### Effective electron mass and minimum direct gap for crystals that contain sulfur

Calculations with PW91 in FLEUR provided the effective electron mass and minimum direct gap for the 10 crystals that contain sulfur in the following table. Structural relaxation preceded the calculations and was done with PBE. From the formula alone follows the mean atomic mass, so this column is not a calculated result.

| crystal | structure | mean atomic mass (u) | electron mass (mₑ) | minimum direct gap (eV) |
|---|---|---|---|---|
| Cd2TeS | P-4m2 | 96.12 | 0.06 | 0.42 |
| Zn3HgS4 | P3m1 | 65.62 | 0.12 | 0.77 |
| Pb2SeS | Pmm2 | 131.36 | 0.13 | 0.46 |
| BeCd2SeS2 | P3m1 | 62.82 | 0.16 | 1.46 |
| CaPbS2 | P4/mmm | 77.85 | 0.16 | 0.77 |
| CaCdSeS | Pmm2 | 65.88 | 0.23 | 1.75 |
| CdPbSeS | P3m1 | 107.66 | 0.23 | 1.44 |
| KSbS2 | R-3m | 56.24 | 0.25 | 1.40 |
| ScBiSO2 | I4mm | 63.60 | 0.50 | 2.22 |
| SrLi4S2Br2 | P4/mmm | 37.70 | 0.66 | 2.67 |

Where the minimum direct gap is larger, the effective electron mass is in most cases larger too. This does not hold for BeCd2SeS2 and KSbS2. The minimum direct gap of BeCd2SeS2 is larger (1.46 eV against 1.40 eV), while its effective electron mass is smaller (0.16 mₑ against 0.25 mₑ).